Sheets that contain tungsten: calculated electron affinity, ionisation energy and band gap

In the table, calculated values of the electron affinity, ionisation energy and band gap are given for 8 sheets that contain tungsten. The calculations were performed with GPAW 26.7.0 at the PBE0@PBE level. The geometries used were obtained from a preceding relaxation with rev-vdW-DF2.

| crystal | form | electron affinity (eV) | ionisation energy (eV) | band gap (eV) |
|---|---|---|---|---|
| W2SeS3 | 2 layers | 3.01 | 5.5 | 2.49 |
| WMoTe2Se2 | single layer | 3.00 | 5.4 | 2.40 |
| WO2 | 3 layers | 4.33 | 6.9 | 2.53 |
| WMoTe4 | single layer | 3.00 | 5.3 | 2.26 |
| WSe2 | single layer | 2.83 | 5.7 | 2.88 |
| WS2 | 5 layers | 3.47 | 5.7 | 2.26 |
| WMoS4 | 2 layers | 3.49 | 6.0 | 2.53 |
| WTe2 | 3 layers | 3.18 | 5.1 | 1.95 |

Crystals with a higher ionisation energy tend to have a larger band gap as well. Not every pair fits. For WO2 the ionisation energy is 6.9 eV and the band gap is 2.53 eV. For WSe2 they are 5.7 eV and 2.88 eV. The band gap of WO2 is smaller, although its ionisation energy is higher.